Results for crystals of space group R3m that contain nitrogen: elastic constant C12, elastic constant C33 and shear modulus

The table below lists the elastic constant C12, elastic constant C33 and shear modulus of 14 crystals of space group R3m that contain nitrogen, all calculated with PET-OMAD-S in UPET.

| crystal | C12 (GPa) | C33 (GPa) | shear modulus (GPa) |
|---|---|---|---|
| Ga3InSb3N | 50 | 94 | 21.2 |
| Ga2In5As6N | 42 | 121 | 26.8 |
| AlIn4N5 | 99 | 270 | 55.1 |
| TiNbN2 | 182 | 324 | 46.7 |
| YSc2In2N5 | 111 | 335 | 101.4 |
| InAlN2 | 102 | 336 | 72.0 |
| Ti2NbN2 | 114 | 351 | 90.5 |
| YSc2InN4 | 108 | 351 | 112.4 |
| TiRuCN | 205 | 358 | 78.3 |
| Sc3GaInN5 | 130 | 370 | 97.9 |
| Sc3AlInN5 | 116 | 402 | 121.2 |
| Hf2Ti2C3N | 120 | 444 | 175.2 |
| YSc3Al3N7 | 120 | 479 | 147.4 |
| B5P3N2 | 111 | 538 | 151.7 |

Of all entries, Ga3InSb3N has the lowest shear modulus and Hf2Ti2C3N the highest, at 21.2 GPa and 175.2 GPa respectively. Looking at shear modulus and elastic constant C33 side by side, most crystals with a higher shear modulus also show a higher elastic constant C33.

The trend does not hold for YSc2In2N5 and TiRuCN. YSc2In2N5 has a higher shear modulus than TiRuCN (101.4 GPa and 78.3 GPa). Its elastic constant C33 of 335 GPa is still lower than the 358 GPa of TiRuCN. The 3 crystals that contain gallium have a mean shear modulus of 48.6 GPa. The others average 104.7 GPa.